# Results for crystals of three elements: c-axis thermal expansion coefficient at 300 K and heat capacity at 300 K

Using r2SCAN in VASP 6.6.1, we obtain the c-axis thermal expansion coefficient at 300 K and heat capacity at 300 K of 8 crystals of three elements. The table below lists the results. The mean atomic mass in the table is not a result of the calculations but follows from the formula.

| crystal | c-axis thermal expansion coefficient at 300 K (×10⁻⁶/K) | isobaric heat capacity at 300 K (J/(K·mol of atoms)) | mean atomic mass (u) |
|---|---|---|---|
| Sc2InN3 (P-3m1) | 8.7 | 19.9 | 41.13 |
| Co3NiSi4 (R3) | 9.0 | 21.8 | 43.48 |
| K2PdCl4 (P4/mmm) | 56.2 | 24.8 | 46.63 |
| B2SbAs (R3m) | 4.3 | 18.1 | 54.58 |
| K2PtCl4 (P4/mmm) | 57.9 | 24.7 | 59.30 |
| Co3IrSi4 (R3) | 8.3 | 21.8 | 60.17 |
| ScInTe2 (R-3m) | 44.0 | 25.4 | 103.74 |
| In2SbAs (R3m) | 6.1 | 24.1 | 106.58 |

In most cases, a crystal with a larger c-axis thermal expansion coefficient at 300 K also has a higher heat capacity at 300 K. The tendency does not hold for Sc2InN3 and In2SbAs. With 8.7 ×10⁻⁶/K against 6.1 ×10⁻⁶/K, Sc2InN3 has the larger c-axis thermal expansion coefficient at 300 K, yet its heat capacity at 300 K is lower: 19.9 J/(K·mol of atoms) against 24.1 J/(K·mol of atoms).